The density and volume per atom below were calculated for 18 crystals of space group Amm2 with r2SCAN, using GPAW 26.7.0. Mean atomic masses come from the formulas, not from the calculations.

```json
[
  {"crystal": "ZnCd3TeSe3", "density (g/cm³)": 5.571, "volume per atom (Å³)": 28.6, "mean atomic mass (u)": 95.9},
  {"crystal": "ZrSnPb2O6", "density (g/cm³)": 8.446, "volume per atom (Å³)": 14.2, "mean atomic mass (u)": 72.0},
  {"crystal": "TiAl3CuPt", "density (g/cm³)": 7.377, "volume per atom (Å³)": 14.5, "mean atomic mass (u)": 64.6},
  {"crystal": "Ba2NbBiO6", "density (g/cm³)": 6.583, "volume per atom (Å³)": 17.0, "mean atomic mass (u)": 67.3},
  {"crystal": "Hf3Nb5C2N6", "density (g/cm³)": 10.201, "volume per atom (Å³)": 11.3, "mean atomic mass (u)": 69.3},
  {"crystal": "Hf3NbO8", "density (g/cm³)": 9.563, "volume per atom (Å³)": 10.9, "mean atomic mass (u)": 63.0},
  {"crystal": "MgZnSn4O10", "density (g/cm³)": 5.802, "volume per atom (Å³)": 13.0, "mean atomic mass (u)": 45.3},
  {"crystal": "TiSnO3", "density (g/cm³)": 5.595, "volume per atom (Å³)": 12.7, "mean atomic mass (u)": 42.9},
  {"crystal": "Ga2In2AsP3", "density (g/cm³)": 4.721, "volume per atom (Å³)": 23.6, "mean atomic mass (u)": 67.1},
  {"crystal": "RbNbO3", "density (g/cm³)": 5.410, "volume per atom (Å³)": 13.9, "mean atomic mass (u)": 45.3},
  {"crystal": "Al2In2SbAs3", "density (g/cm³)": 4.840, "volume per atom (Å³)": 27.0, "mean atomic mass (u)": 78.8},
  {"crystal": "Cu8SbAs3", "density (g/cm³)": 8.076, "volume per atom (Å³)": 14.6, "mean atomic mass (u)": 71.2},
  {"crystal": "AlIn3SbAs2P", "density (g/cm³)": 5.033, "volume per atom (Å³)": 27.8, "mean atomic mass (u)": 84.3},
  {"crystal": "Pb7C", "density (g/cm³)": 9.249, "volume per atom (Å³)": 32.8, "mean atomic mass (u)": 182.8},
  {"crystal": "Ni2PtSi3Ge3", "density (g/cm³)": 7.561, "volume per atom (Å³)": 15.0, "mean atomic mass (u)": 68.3},
  {"crystal": "ZrTa3Si8", "density (g/cm³)": 7.731, "volume per atom (Å³)": 15.4, "mean atomic mass (u)": 71.6},
  {"crystal": "AlGa3BiAs3", "density (g/cm³)": 5.573, "volume per atom (Å³)": 24.9, "mean atomic mass (u)": 83.7},
  {"crystal": "Al3GaSb3As", "density (g/cm³)": 4.434, "volume per atom (Å³)": 27.7, "mean atomic mass (u)": 73.9}
]
```

Of all entries, Pb7C has the largest volume per atom (32.8 Å³) and Hf3NbO8 the smallest volume per atom (10.9 Å³). A larger volume per atom tends to go with a higher mean atomic mass. Ga2In2AsP3 goes against this: its volume per atom is larger than that of ZrSnPb2O6 (23.6 Å³ against 14.2 Å³), yet its mean atomic mass is lower (67.1 u against 72.0 u). A further exception: with 14.5 Å³ against 11.3 Å³, TiAl3CuPt has a larger volume per atom than Hf3Nb5C2N6, yet a lower mean atomic mass (64.6 u against 69.3 u).